The density and volume per atom given here for 8 crystals of space group R3c were obtained by calculation, with SevenNet-0 as the method and SevenNet 0.13.0 as the code. The mean atomic mass listed here is derived from the formula, not computed by the workflow.

| crystal | mean atomic mass (u) | density (g/cm³) | volume per atom (Å³) |
|---|---|---|---|
| ZnSnO3 | 46.42 | 6.6 | 11.75 |
| MgTiO3 | 24.03 | 3.8 | 10.55 |
| MgZrO3 | 32.71 | 4.5 | 11.94 |
| LuAlO3 | 49.99 | 8.0 | 10.32 |
| HfZnO3 | 58.37 | 8.2 | 11.83 |
| MgHfO3 | 50.16 | 7.2 | 11.64 |
| NaNbO3 | 32.78 | 4.3 | 12.58 |
| TiAlO3 | 24.57 | 4.2 | 9.81 |

Looking at the volume per atom column, NaNbO3 stands at the top with 12.58 Å³, whereas TiAlO3, at 9.81 Å³, has the smallest volume per atom of the table. No clear connection between the mean atomic mass and the volume per atom can be seen in these results. The series MgTiO3 10.55 Å³, MgZrO3 11.94 Å³, MgHfO3 11.64 Å³ differs in a single element that descends one group, but along it the volume per atom does not move consistently in either direction.